# Calculated volume per atom, maximum zone-centre phonon frequency without LO shift and formation energy for crystals of space group P2/m that contain germanium

For 6 crystals of space group P2/m that contain germanium, volume per atom, maximum zone-centre phonon frequency without LO shift and formation energy were calculated with PBEsol in the unnamed code and are given in the table. Unlike the other columns, the mean atomic mass followed directly from the formula.

\begin{tabular}{lrrrr}
\hline
crystal & volume per atom (Å³) & mean atomic mass (u) & max. phonon at Γ, no LO shift (cm⁻¹) & formation energy (eV/atom) \\
\hline
SiGeSn2O8 & 10.353 & 38.84 & 835.3 & -1.909 \\
Ti4Si3Ge & 14.549 & 43.54 & 389.7 & -0.597 \\
Ti8Si5Ge3 & 14.718 & 46.33 & 385.9 & -0.584 \\
Pt8Si3Ge & 15.572 & 143.13 & 379.4 & -0.662 \\
Ti2SiGe & 14.819 & 49.11 & 353.1 & -0.575 \\
Hf4Si3Ge & 17.302 & 108.86 & 351.9 & -0.533 \\
\hline
\end{tabular}

The maximum zone-centre phonon frequency without LO shift ranged from 351.9 cm⁻¹ for Hf4Si3Ge to 835.3 cm⁻¹ for SiGeSn2O8. Where the volume per atom was larger, the maximum zone-centre phonon frequency without LO shift was mostly lower. Pt8Si3Ge and Ti2SiGe did not fit the tendency. Pt8Si3Ge had the larger volume per atom, 15.572 Å³ against 14.819 Å³, and still the higher maximum zone-centre phonon frequency without LO shift, 379.4 cm⁻¹ against 353.1 cm⁻¹.